Here we look at 8 crystals that contain gallium. For each one, the Debye temperature, Poisson's ratio, band gap and minimum optical phonon frequency were calculated with PBEsol, using GPAW.

```
crystal             elastic Debye temperature (K)  Poisson's ratio  band gap (eV)  min. optical phonon at Γ (cm⁻¹)
VGaC2 (P6_3mc)                             491.01             0.35           0.43                            79.38
Al3GaOs2 (C2)                              457.32             0.26           0.46                           117.33
SrGaGeH (P3m1)                             353.09             0.18           0.42                           117.59
Al2GaSbAs2 (I-4m2)                         322.26             0.27           0.92                            63.88
GaPt3 (Cu3Au type)                         306.43             0.34           0.00                            95.58
Ga2InAs3 (I-4m2)                           287.29             0.27           0.00                            53.89
GaIn2Sb3 (Imm2)                            212.34             0.28           0.00                            40.03
GaTlTe2 (I4/mcm)                           158.24             0.26           0.00                            23.31
```

Of the crystals in the table, VGaC2 has the highest Debye temperature, at 491.01 K, and GaTlTe2 has the lowest, at 158.24 K. The Debye temperature and the minimum optical phonon frequency tend to rise together in this table, although not without exception. Compare VGaC2 with SrGaGeH. Although VGaC2 has the higher Debye temperature of the two (491.01 K and 353.09 K), its minimum optical phonon frequency of 79.38 cm⁻¹ is lower than the 117.59 cm⁻¹ of SrGaGeH.